# Computed work function, density of states near the Fermi level and mean nearest-neighbour distance in films that contain hafnium

The following 10 films that contain hafnium are listed with their work function, density of states near the Fermi level and mean nearest-neighbour distance, as calculated with r2SCAN in the unnamed program.

\begin{tabular}{lrrrrr}
\hline
crystal & crystal structure & film & work function (eV) & DOS within 0.2 eV of the Fermi level (states/eV per atom) & mean nearest-neighbour distance (Å) \\
\hline
Hf2Au(110) & I4/mmm & 11.3 Å & 3.91 & 0.9 & 2.879 \\
ScHfCu2(110) & P4/mmm & 9.0 Å & 3.85 & 0.8 & 2.630 \\
Hf3Si2(101) & – & 8 Å, Hf at the surface & 3.75 & 0.7 & 2.599 \\
ZrHfTi2Si4(100) & – & 10 Å, Hf at the surface & 3.72 & 0.5 & 2.551 \\
ZrHfN2(010) & C2/m & 7.9 Å & 4.00 & 0.5 & 2.161 \\
Hf4BiAsP2(11-20) & P-6m2 & 3.7 Å & 4.54 & 0.5 & 2.589 \\
HfTa2NbC4(010) & C2/m & 4.8 Å & 3.89 & 0.5 & 2.168 \\
HfN(001) & rock salt & 13.5 Å & 2.10 & 0.3 & 2.208 \\
Hf3TiC2N2(110) & P4mm & 6.8 Å & 2.95 & 0.2 & 2.169 \\
Hf2Ta3C5(010) & Immm & 9.0 Å & 3.51 & 0.2 & 2.174 \\
\hline
\end{tabular}

On the whole, the density of states near the Fermi level and the mean nearest-neighbour distance rise together: where the density of states near the Fermi level is higher, the mean nearest-neighbour distance is mostly larger too. ZrHfN2(010) and Hf2Ta3C5(010) go against this tendency. The density of states near the Fermi level of ZrHfN2(010) is higher (0.5 states/eV per atom against 0.2 states/eV per atom), while its mean nearest-neighbour distance is smaller: 2.161 Å against 2.174 Å. HfTa2NbC4(010) and HfN(001) also go against the trend. HfTa2NbC4(010) has the higher density of states near the Fermi level of the two, 0.5 states/eV per atom against 0.3 states/eV per atom, and still its mean nearest-neighbour distance is smaller, with 2.168 Å for HfTa2NbC4(010) and 2.208 Å for HfN(001). Taking the 3 crystals that contain carbon as a group, their mean density of states near the Fermi level is 0.3 states/eV per atom. The remaining crystals average 0.6 states/eV per atom.